This table gives the minimum direct gaps of 15 crystals that contain tin. The figures were calculated, using LDA (VWN) within FLEUR MaX-R8.1. Structural relaxation was carried out earlier with r2SCAN+rVV10 and not repeated for these calculations. The mean atomic mass in the table is not a calculated result. It follows directly from the chemical formula.

```json
[
  {"crystal": "SnSb2Te4 (R-3m)", "mean atomic mass (u)": 124.7, "minimum direct gap (eV)": 0.2},
  {"crystal": "GeSnTeSe (Pm)", "mean atomic mass (u)": 99.5, "minimum direct gap (eV)": 0.6},
  {"crystal": "SnSe (Pnma)", "mean atomic mass (u)": 98.8, "minimum direct gap (eV)": 0.9},
  {"crystal": "Sn3TeSe5 (R3)", "mean atomic mass (u)": 97.6, "minimum direct gap (eV)": 0.4},
  {"crystal": "SnICl (Pnma)", "mean atomic mass (u)": 93.7, "minimum direct gap (eV)": 2.3},
  {"crystal": "SnSe2 (CdI2 type)", "mean atomic mass (u)": 92.2, "minimum direct gap (eV)": 0.9},
  {"crystal": "Ge3SnTeSe3 (Pm)", "mean atomic mass (u)": 87.6, "minimum direct gap (eV)": 0.6},
  {"crystal": "GeSnSeS (P2_1/m)", "mean atomic mass (u)": 75.6, "minimum direct gap (eV)": 0.9},
  {"crystal": "SnS (Cmcm)", "mean atomic mass (u)": 75.4, "minimum direct gap (eV)": 0.7},
  {"crystal": "SnS (Pnma)", "mean atomic mass (u)": 75.4, "minimum direct gap (eV)": 1.0},
  {"crystal": "SnO (Pmn2_1)", "mean atomic mass (u)": 67.4, "minimum direct gap (eV)": 2.1},
  {"crystal": "SnPbF4 (C222_1)", "mean atomic mass (u)": 67.0, "minimum direct gap (eV)": 3.1},
  {"crystal": "SnPbF4 (P4/nmm)", "mean atomic mass (u)": 67.0, "minimum direct gap (eV)": 3.4},
  {"crystal": "CdSnO2 (P4mm)", "mean atomic mass (u)": 65.8, "minimum direct gap (eV)": 1.0},
  {"crystal": "SnS2 (P6_3mc)", "mean atomic mass (u)": 60.9, "minimum direct gap (eV)": 1.4}
]
```

The mean atomic mass and the minimum direct gap tend to move in opposite directions: a higher mean atomic mass mostly goes with a smaller minimum direct gap. One case running against this is SnICl, whose mean atomic mass (93.7 u) exceeds that of SnS (Cmcm) (75.4 u) while its minimum direct gap (2.3 eV) is larger than that of SnS (Cmcm) (0.7 eV). SnSe also departs from the pattern when set against Ge3SnTeSe3: its mean atomic mass is higher (98.8 u against 87.6 u), yet its minimum direct gap is larger (0.9 eV against 0.6 eV).

Calculations of this kind do not show whether all of these crystals can actually be made, and some of them exist only on paper.